Calculated density and mean nearest-neighbour distance of crystals of space group Cm

The table lists the density and mean nearest-neighbour distance of 12 crystals of space group Cm, calculated with PBEsol in GPAW. Unlike the other columns, the mean atomic mass is determined by the formula alone.

```
crystal       density (g/cm³)  mean nearest-neighbour distance (Å)  mean atomic mass (u)
TaVAl2O8                 5.05                               1.8071                 34.49
Co3SiSn3                 8.18                               2.3980                 80.14
Ge2Pb3C                  8.09                               2.4730                129.81
YSc2AlN4                 4.79                               2.1479                 32.73
Si2Ge5C3                 5.43                               2.0352                 45.54
NbWSi3Ge                 8.40                               2.6376                 72.27
TaVCr3N5                 8.84                               2.0033                 45.79
Al3In2Sb2P3              4.20                               2.4682                 64.70
HgCdTe2                  6.90                               2.8053                142.05
Si5GeSn2                 3.97                               2.4421                 56.31
NiPd7B4                  9.68                               2.0551                 70.57
Ca2Ge2Te3Se3             5.07                               2.7369                 84.51
```

Of all entries, the mean nearest-neighbour distance is largest for HgCdTe2, at 2.8053 Å, and smallest for TaVAl2O8, at 1.8071 Å. Mean nearest-neighbour distance and mean atomic mass broadly go together in this set, with a larger mean nearest-neighbour distance usually matched by a higher mean atomic mass. The tendency does not hold for YSc2AlN4 and TaVCr3N5. Although YSc2AlN4 has a larger mean nearest-neighbour distance (2.1479 Å, against 2.0033 Å for TaVCr3N5), its mean atomic mass of 32.73 u is lower than the 45.79 u of TaVCr3N5. Al3In2Sb2P3 and Co3SiSn3 also do not follow the trend. The mean nearest-neighbour distance is larger for Al3In2Sb2P3 (2.4682 Å) than for Co3SiSn3 (2.3980 Å), while the mean atomic mass of Al3In2Sb2P3 (64.70 u) is lower than that of Co3SiSn3 (80.14 u). Although their mean nearest-neighbour distance is almost equal, at 2.4730 Å for Ge2Pb3C and 2.4421 Å for Si5GeSn2, the two differ markedly in mean atomic mass: 129.81 u against 56.31 u.